Calculated with r2SCAN in VASP, the maximum gap near the Fermi level and defect formation energy of 15 fluorine interstitials are collected in the table below.

<table>
<tr><th>crystal</th><th>crystal structure</th><th>defect</th><th>max. gap near the Fermi level (eV)</th><th>defect formation energy (eV)</th></tr>
<tr><td>BaLiF3</td><td>cubic perovskite</td><td>F interstitial, cell of 41 atoms</td><td>5.2</td><td>1.532</td></tr>
<tr><td>GeBi2O5</td><td>Cmc2_1</td><td>F interstitial, cell of 33 atoms</td><td>2.7</td><td>−0.925</td></tr>
<tr><td>BN</td><td>zinc blende</td><td>F interstitial, cell of 55 atoms</td><td>1.9</td><td>9.965</td></tr>
<tr><td>ZrVF6</td><td>Fm-3m</td><td>F interstitial, cell of 33 atoms</td><td>1.8</td><td>−2.745</td></tr>
<tr><td>AlIn2P3</td><td>P3m1</td><td>F interstitial, cell of 25 atoms</td><td>1.7</td><td>−2.552</td></tr>
<tr><td>Rb4MoS4</td><td>P-43m</td><td>F interstitial, cell of 37 atoms</td><td>1.7</td><td>−4.385</td></tr>
<tr><td>CsRbNi2Cl6</td><td>P-6m2</td><td>F interstitial, cell of 31 atoms</td><td>1.3</td><td>−0.326</td></tr>
<tr><td>Ca3SnSe4</td><td>Pmmm</td><td>F interstitial, cell of 33 atoms</td><td>1.3</td><td>−3.173</td></tr>
<tr><td>ZnCdHgS3</td><td>P3m1</td><td>F interstitial, cell of 25 atoms</td><td>1.1</td><td>−1.377</td></tr>
<tr><td>Al3SbAs2</td><td>P3m1</td><td>F interstitial, cell of 37 atoms</td><td>1.0</td><td>−2.917</td></tr>
<tr><td>CdSbO3</td><td>R3</td><td>F interstitial, cell of 31 atoms</td><td>0.7</td><td>−2.456</td></tr>
<tr><td>PbSe</td><td>rock salt</td><td>F interstitial, cell of 33 atoms</td><td>0.7</td><td>−2.017</td></tr>
<tr><td>SiGe</td><td>zinc blende</td><td>F interstitial, cell of 33 atoms</td><td>0.5</td><td>−1.232</td></tr>
<tr><td>Ge4Te3S</td><td>Cm</td><td>F interstitial, cell of 33 atoms</td><td>0.4</td><td>−2.420</td></tr>
<tr><td>Ga3Sb2As</td><td>Imm2</td><td>F interstitial, cell of 31 atoms</td><td>0.3</td><td>−2.033</td></tr>
</table>

The highest defect formation energy in the table belongs to the F interstitial in BN (9.965 eV), the lowest to the F interstitial in Rb4MoS4 (−4.385 eV). In this set, knowing the maximum gap near the Fermi level of a crystal says little about its defect formation energy.